# Calculated elastic constant C33 and lattice parameter a of crystals of space group I-42m that contain sulfur

Below you will find 20 crystals of space group I-42m that contain sulfur. Their elastic constant C33 and lattice parameter a were computed with PET-OMAD-S in UPET.

<table>
<tr><th>crystal</th><th>C33 (GPa)</th><th>a (Å)</th></tr>
<tr><td>Cu3PS4</td><td>120</td><td>5.1433</td></tr>
<tr><td>VCu3S4</td><td>111</td><td>5.1831</td></tr>
<tr><td>ZnCu2GeS4</td><td>109</td><td>5.2483</td></tr>
<tr><td>TiZnCu2S4</td><td>102</td><td>5.2976</td></tr>
<tr><td>Zn2AlCuS4</td><td>109</td><td>5.3084</td></tr>
<tr><td>Li2ZnSnS4</td><td>55</td><td>5.3950</td></tr>
<tr><td>Cu2HgSiS4</td><td>99</td><td>5.3998</td></tr>
<tr><td>GaInCu2S4</td><td>95</td><td>5.4042</td></tr>
<tr><td>ZrZnCu2S4</td><td>92</td><td>5.4236</td></tr>
<tr><td>HfCu4S4</td><td>116</td><td>5.4732</td></tr>
<tr><td>ZnAg2SnS4</td><td>89</td><td>5.4745</td></tr>
<tr><td>Ag3PS4</td><td>77</td><td>5.5604</td></tr>
<tr><td>Zn4TeSeS2</td><td>88</td><td>5.6091</td></tr>
<tr><td>Ag3AsS4</td><td>72</td><td>5.6377</td></tr>
<tr><td>MgAg2SnS4</td><td>73</td><td>5.6590</td></tr>
<tr><td>Sc2CuAgS4</td><td>73</td><td>5.6905</td></tr>
<tr><td>Hf3SnS8</td><td>160</td><td>6.1274</td></tr>
<tr><td>SrCu2SiS4</td><td>52</td><td>6.1306</td></tr>
<tr><td>NaAg2SbS4</td><td>37</td><td>6.1954</td></tr>
<tr><td>SrLi2GeS4</td><td>52</td><td>6.5145</td></tr>
</table>

Among these crystals, Hf3SnS8 has the highest elastic constant C33 (160 GPa) and NaAg2SbS4 the lowest (37 GPa). If you compare pairs of crystals, the one with the larger lattice parameter a mostly has the lower elastic constant C33. An example that breaks the pattern: Hf3SnS8 (lattice parameter a 6.1274 Å, elastic constant C33 160 GPa) and Li2ZnSnS4 (lattice parameter a 5.3950 Å, elastic constant C33 55 GPa). Although the lattice parameter a of Hf3SnS8 is larger, its elastic constant C33 is higher. Hf3SnS8 and SrCu2SiS4 almost match in lattice parameter a, at 6.1274 Å and 6.1306 Å, but differ clearly in elastic constant C33, at 160 GPa and 52 GPa.